**Calculated band gap and mean nearest-neighbour distance of crystals that contain lithium**

For 7 crystals that contain lithium, the band gap and mean nearest-neighbour distance were calculated with PBEsol, using VASP 6.6.1, and are given below.

```
crystal     structure  band gap (eV)  mean nearest-neighbour distance (Å)
Li7NbO6            R3           3.81                               1.9209
Li2HSCl          Imma           3.71                               1.9632
Li5AgCl6        P-3m1           3.25                               2.5546
LiNbO3         Pna2_1           3.11                               1.9136
Li4MgCdO4        C2/m           1.24                               1.9706
SrLi3AuSb2        R3m           0.00                               2.7906
Li3Ag          I4/mmm           0.00                               2.8094
```

In most cases, a larger band gap went with a smaller mean nearest-neighbour distance. One counterexample was Li2HSCl, whose band gap of 3.71 eV was larger than that of LiNbO3, at 3.11 eV. Its mean nearest-neighbour distance, 1.9632 Å, was nevertheless larger than the 1.9136 Å found for LiNbO3. The mean nearest-neighbour distance ranged from 1.9136 Å for LiNbO3 to 2.8094 Å for Li3Ag.